16 crystals that contain calcium were calculated with r2SCAN in GPAW. The table gives their volume per atom, minimum direct gap and density. The calculations leave open whether all of these crystals can be made. A few exist only on paper.

```
crystal                     volume per atom (Å³)  minimum direct gap (eV)  density (g/cm³)
Ca2GaCuTe4 (I-42m)                        34.995                    1.194            4.293
CaMg2BiAs (P3m1)                          26.683                    1.147            4.637
Ca2ZrSnO6 (Fm-3m)                         13.331                    4.618            4.809
BaCaHf2O6 (Amm2)                          14.098                    4.476            7.425
CaCN2 (P6_3/mmc)                          14.516                    3.982            2.291
CaCo2Se4 (spinel)                         21.570                    1.083            5.211
CaTiO3 (Pnma)                             11.214                    2.836            4.026
Ca2CdH6 (I4/mmm)                          11.349                    1.839            3.229
CaZrO3 (cubic perovskite)                 13.822                    4.239            4.308
CsCaCl3 (cubic perovskite)                31.676                    6.362            2.929
CaSO4 (Cmcm)                              12.752                    7.473            2.955
SrCaSn2O6 (Fm-3m)                         13.107                    2.528            5.842
CaV2O6 (Fm-3m)                            11.343                    0.199            3.870
CaZn6CdS8 (P-42m)                         21.410                    2.463            3.884
CaO2 (I4/mmm)                             12.043                    3.718            3.313
CaZr2PbO6 (P4/mmm)                        14.059                    3.395            6.209
```

The minimum direct gap is largest for CaSO4 at 7.473 eV and smallest for CaV2O6 at 0.199 eV. The minimum direct gap and the density do not follow each other in any clear way here.